# Calculated surface energy and mean nearest-neighbour distance for films that contain tellurium

Below are surface energy and mean nearest-neighbour distance of 14 films that contain tellurium. All values were calculated with MACE-MPA-0 using MACE 0.3.16.

```
crystal	crystal structure	film	surface energy (J/m²)	mean nearest-neighbour distance (Å)
La4InTe3(100)	I4/mmm	9.6 Å	0.461	3.1864
InTe(10-10)	NiAs type	15.0 Å	0.166	3.1048
YbTe(001)	rock salt	6.2 Å	0.390	3.0659
CdSnTe2(11-20)	R-3m	8.9 Å	0.135	2.9008
CdSn2Te2Se(010)	P2_1/m	4.4 Å	0.083	2.8285
Ge2Sb2Te5(010)	Cm	12.2 Å	0.069	2.8178
Nb3Te4(0001)	P6_3/m	5.5 Å	0.624	2.7149
HgZnTe2(11-20)	R3m	8.9 Å	0.106	2.6950
GaInTeSe(100)	C2	4.2 Å	0.148	2.6803
NiPtTe2(10-10)	P-3m1	10.8 Å	0.294	2.6617
ZnTe(110)	zinc blende	10.9 Å	0.201	2.6427
CuBiTeO(100)	P4/nmm	4.1 Å	0.211	2.3014
Y2TeO6(10-11)	R-3	19.5 Å	0.764	1.9918
TeO2(100)	P2_12_12_1	4.3 Å	0.210	1.9154
```

Sorting by mean nearest-neighbour distance gives no recognizable pattern in surface energy. The mean nearest-neighbour distance barely differs between Nb3Te4(0001) (2.7149 Å) and GaInTeSe(100) (2.6803 Å). The surface energy does: 0.624 J/m² against 0.148 J/m².